**Crystals that contain niobium, calculated densities of states near the Fermi level**

Set: 14 crystals that contain niobium. Quantities: densities of states near the Fermi level. Source: LAK calculations in VASP. The input structures had been relaxed with PBE first. The mean atomic mass was not computed in these runs. It is set by the composition.

```
crystal                    DOS within 0.2 eV of the Fermi level (states/eV per atom)  mean atomic mass (u)
SrNbO3 (cubic perovskite)                                                      0.253                  45.7
Li2NbBiS6 (R3)                                                                 0.537                  50.8
ZrNb2N3 (Immm)                                                                 0.372                  53.2
Nb2MoN3 (Immm)                                                                 0.552                  54.0
Ba2TaNbO6 (P4/mmm)                                                             0.251                  64.5
NbCo2 (cubic Laves)                                                            1.435                  70.3
Nb2MnFe (P4/mmm)                                                               0.649                  74.1
TaNbN2 (P-6m2)                                                                 0.157                  75.5
HfNbFe4 (F-43m)                                                                0.683                  82.5
Ta2NbN3 (P-6)                                                                  0.086                  82.8
Ta3NbC4 (Cmmm)                                                                 0.300                  85.5
TaNbAsP (Imm2)                                                                 0.150                  94.9
Nb3Rh (Pm-3n)                                                                  0.557                  95.4
Nb2WMo2 (I4/mmm)                                                               0.516                 112.3
```

Plotted against the mean atomic mass, the density of states near the Fermi level shows no clear pattern. Mean atomic mass: 82.5 u for HfNbFe4, 82.8 u for Ta2NbN3. Density of states near the Fermi level: 0.683 states/eV per atom and 0.086 states/eV per atom. Close in the first, clearly apart in the second.